## Crystals that contain niobium: calculated mean nearest-neighbour distance, formation energy and density

Calculations were carried out with VASP 6.6.1 at the PBEsol level for 14 crystals that contain niobium. The mean nearest-neighbour distance, formation energy and density obtained are listed below.

\begin{tabular}{lrrrr}
\hline
crystal & structure & mean nearest-neighbour distance (Å) & formation energy (eV/atom) & density (g/cm³) \\
\hline
MgNb6In & Pm-3 & 2.6632 & 0.135 & 8.04 \\
NaMg14Nb & P-6m2 & 3.0656 & 0.110 & 2.14 \\
Nb7Cu6 & R-3m & 2.5545 & 0.024 & 8.99 \\
NbGa2W5 & P-4m2 & 2.5562 & -0.042 & 15.54 \\
Nb2CrCo3 & P6\_3/mmc & 2.4718 & -0.203 & 9.21 \\
NbMoSi4 & P4/mmm & 2.6271 & -0.582 & 6.02 \\
TiNbSi4 & F222 & 2.5336 & -0.668 & 4.97 \\
NbAlCN & P4/mmm & 2.1493 & -0.680 & 6.04 \\
NbCrMo2N4 & P-6m2 & 2.1210 & -0.788 & 8.55 \\
Zr2HfNbSe8 & Pmm2 & 2.6490 & -0.898 & 6.65 \\
Nb4CN2 & I-4m2 & 2.1513 & -1.004 & 8.21 \\
TaNb3O8 & C2/m & 2.0101 & -2.663 & 6.98 \\
K2TaNbO6 & Pmm2 & 2.1100 & -2.702 & 5.84 \\
Sr3Nb2SnO9 & P4/mmm & 2.1780 & -2.742 & 5.99 \\
\hline
\end{tabular}

A higher formation energy is, in most cases, accompanied by a larger mean nearest-neighbour distance. Nb2CrCo3 goes against this: its formation energy is higher than that of Zr2HfNbSe8 (-0.203 eV/atom against -0.898 eV/atom), yet its mean nearest-neighbour distance is smaller (2.4718 Å against 2.6490 Å). The largest mean nearest-neighbour distance in the table is found for NaMg14Nb (3.0656 Å), and the smallest for TaNb3O8 (2.0101 Å).

Whether all of these crystals can be made is not shown by calculations of this kind, and some of them exist only on paper.